For 21 crystals that contain selenium I give here the effective hole mass and density. The values come from my own calculations with r2SCAN, run in VASP.

```
crystal             hole mass (mₑ)  density (g/cm³)
Cd5PbSe3S3 (P3m1)              0.5             5.31
KNaH2Se2 (Pm)                  0.8             2.69
SiSe2 (P6_222)                 0.9             3.24
TiSn3Se2S6 (C2)                0.6             4.39
MgSc2Se4 (spinel)              0.5             4.09
Zn3SeS2 (I-4m2)                0.4             4.56
SrMgSe2 (P4/mmm)               0.4             4.25
Y2Se3 (R-3c)                   0.5             4.77
Hf2SeN2 (P-3m1)                0.4            10.37
Bi4TeSeO4 (Cmmm)               0.4             9.39
RbBSe3 (P2_1/c)                1.2             3.99
Zn3CdHg2Se3S3 (Cm)             0.2             5.98
Zn3CdTeSe3 (R3m)               0.3             5.45
ZrSiSe4 (I4_1/amd)             0.9             4.82
MgPbTeSe (P3m1)                0.5             4.95
Rb2B2SeS5 (P2_1)               1.5             2.93
Ca4Te3Se (P-4m2)               1.5             3.42
BPSe4 (I-4)                    0.4             4.27
Mg5PbTeSe4S (Cm)               0.9             3.89
Zn3CdSe3S (R3m)                0.3             5.14
Zn2CdSe3 (Cmc2_1)              0.3             5.40
```

I see a general tendency for the effective hole mass to be smaller in crystals whose density is higher. The tendency does not hold for ZrSiSe4 and MgSc2Se4: with 4.82 g/cm³ the density of ZrSiSe4 is higher than the 4.09 g/cm³ of MgSc2Se4, while the effective hole mass of ZrSiSe4, 0.9 mₑ, is larger than that of MgSc2Se4, 0.5 mₑ.